**Band gap, volume per atom and density of crystals that contain barium: calculated values**

In the table that follows, 6 crystals that contain barium are listed together with their band gap, volume per atom and density. These values were not measured but calculated, with r2SCAN+rVV10 in the unnamed plane-wave code. The mean atomic mass was derived from the formula of each crystal rather than from the calculations.

| crystal | structure | mean atomic mass (u) | band gap (eV) | volume per atom (Å³) | density (g/cm³) |
|---|---|---|---|---|---|
| BaPtSb | P-6m2 | 151.4 | 0.0 | 29.31 | 8.6 |
| BaAlGe | P-6m2 | 79.0 | 0.0 | 28.11 | 4.7 |
| BaTeH6 | Fm-3m | 33.9 | 1.6 | 23.31 | 2.4 |
| BaH2 | P-3m1 | 46.4 | 1.1 | 16.90 | 4.6 |
| BaTiO3 | P4mm | 46.6 | 2.2 | 12.80 | 6.1 |
| BaTiO3 | cubic perovskite | 46.6 | 2.2 | 12.64 | 6.1 |

As a tendency, the band gap decreased across the table as the volume per atom increased. An exception was found in BaTeH6 and BaH2. Although the volume per atom was larger for BaTeH6 (23.31 Å³) than for BaH2 (16.90 Å³), the band gap of BaTeH6 was larger: 1.6 eV against 1.1 eV.